The mean nearest-neighbour distance, maximum atomic spin moment and density of states near the Fermi level of films with (001) faces that contain copper

Calculations with PBEsol in the unnamed plane-wave code gave the mean nearest-neighbour distance, maximum atomic spin moment and density of states near the Fermi level of 14 films with (001) faces that contain copper, which are collected in the table below.

| crystal | crystal structure | film | mean nearest-neighbour distance (Å) | max. spin moment of an atom (μB) | DOS within 0.2 eV of the Fermi level (states/eV per atom) |
|---|---|---|---|---|---|
| AlInCo4Cu2(001) | – | 8 Å, In at the surface | 2.4296 | 1.5 | 0.982 |
| FeNi2Cu(001) | – | 9 Å, Cu at the surface | 2.4475 | 2.5 | 0.886 |
| AlCo2Cu(001) | – | 8 Å, Al at the surface | 2.4080 | 1.4 | 1.037 |
| FeCo2Cu(001) | – | 8 Å, Cu at the surface | 2.3581 | 2.5 | 0.795 |
| TiAlCo4Cu2(001) | – | 8 Å, Ti at the surface | 2.3877 | 1.1 | 1.083 |
| LiCu2F5(001) | Cmcm | 14.6 Å | 1.8995 | 0.7 | 0.316 |
| CoCu(001) | P2/m | 12.1 Å | 2.4064 | 1.7 | 0.902 |
| Co2Ni2CuPt(001) | – | 10 Å, Cu at the surface | 2.4799 | 1.8 | 1.131 |
| CoCu3(001) | C2/c | 7.0 Å | 2.4043 | 1.7 | 0.885 |
| Co2Cu(001) | P2/m | 6.1 Å | 2.3998 | 1.8 | 1.007 |
| Ni4Cu2Pt3(001) | – | 12 Å, Cu at the surface | 2.5317 | 0.7 | 1.297 |
| CuWO4(001) | P2/c | 7.5 Å | 1.8152 | 0.6 | 0.189 |
| Nb2Cu3O8(001) | P-1 | 17.3 Å | 1.8861 | 0.6 | 0.205 |
| ZnAlCo4Cu2(001) | – | 8 Å, Zn at the surface | 2.4155 | 1.6 | 0.961 |

Of the crystals in the table, Ni4Cu2Pt3(001) had the highest density of states near the Fermi level, at 1.297 states/eV per atom, and CuWO4(001) the lowest, at 0.189 states/eV per atom. The density of states near the Fermi level and the mean nearest-neighbour distance generally rose together: a higher density of states near the Fermi level mostly went with a larger mean nearest-neighbour distance.

One exception was TiAlCo4Cu2(001), whose density of states near the Fermi level of 1.083 states/eV per atom was higher than the 0.886 states/eV per atom of FeNi2Cu(001), while its mean nearest-neighbour distance, 2.3877 Å, was smaller than that of FeNi2Cu(001), 2.4475 Å. Averaged over the 9 crystals that contain cobalt, the density of states near the Fermi level was 0.976 states/eV per atom, and over the remaining ones 0.579 states/eV per atom.